### Crystals that contain selenium, computed formation energy and mean nearest-neighbour distance

Below are formation energy and mean nearest-neighbour distance of 7 crystals that contain selenium. The values come from SevenNet-l3i5+D3(BJ) calculations run in SevenNet 0.13.0.

| crystal | formation energy (eV/atom) | mean nearest-neighbour distance (Å) |
|---|---|---|
| TiSe2 (Pca2_1) | -0.95 | 2.4961 |
| Zn7Se2S5 (I-4m2) | -0.81 | 2.3543 |
| Zn2SeS (Pmc2_1) | -0.76 | 2.3657 |
| In6Se5S (Cm) | -0.51 | 2.6597 |
| GaAgSeS (I2_12_12_1) | -0.48 | 2.3910 |
| BiSb3Te4SeS (Cm) | -0.24 | 2.9489 |
| Bi2Sb2Te5Se (Cm) | -0.21 | 3.0010 |

The largest mean nearest-neighbour distance in the table belongs to Bi2Sb2Te5Se (3.0010 Å), the smallest to Zn7Se2S5 (2.3543 Å). The table shows a tendency for formation energy to follow mean nearest-neighbour distance. Crystals with a larger mean nearest-neighbour distance mostly have a higher formation energy. Compare TiSe2 and Zn2SeS: mean nearest-neighbour distance is 2.4961 Å and 2.3657 Å, formation energy is -0.95 eV/atom and -0.76 eV/atom. So TiSe2 has the larger mean nearest-neighbour distance but the lower formation energy.